**Calculated net spin moments per atom of crystals of three elements**

Given: the net spin moments per atom of 13 crystals of three elements, as calculated with r2SCAN in VASP. Before these calculations, the crystal structures were relaxed with PBE+U. The mean atomic mass needs no calculation of the crystal. The formula gives it.

```
crystal,structure,mean atomic mass (u),net moment per atom (μB)
TaVO4,I4_1md,49,0.33
MgCo7O8,Cm,35,0.19
CoNiF4,I4/mcm,32,0.00
Ca4Co3F14,P-62m,29,0.14
Ba2FeO3,C2/c,63,0.00
KCo3F10,Pma2,29,0.00
Rb4CoO3,P-1,56,0.38
Fe3SbF12,Im-3m,32,0.31
LiCo11O17,R3m,32,0.21
BaMn3O7,Pmmn,38,0.00
Na6Mn2O5,P4_2/mnm,25,0.00
Co2Sb2O7,Fd-3m,43,0.00
Na6Mn7O14,R-3,28,1.00
```

Sorting by net spin moment per atom does not sort the crystals by mean atomic mass in any clear way.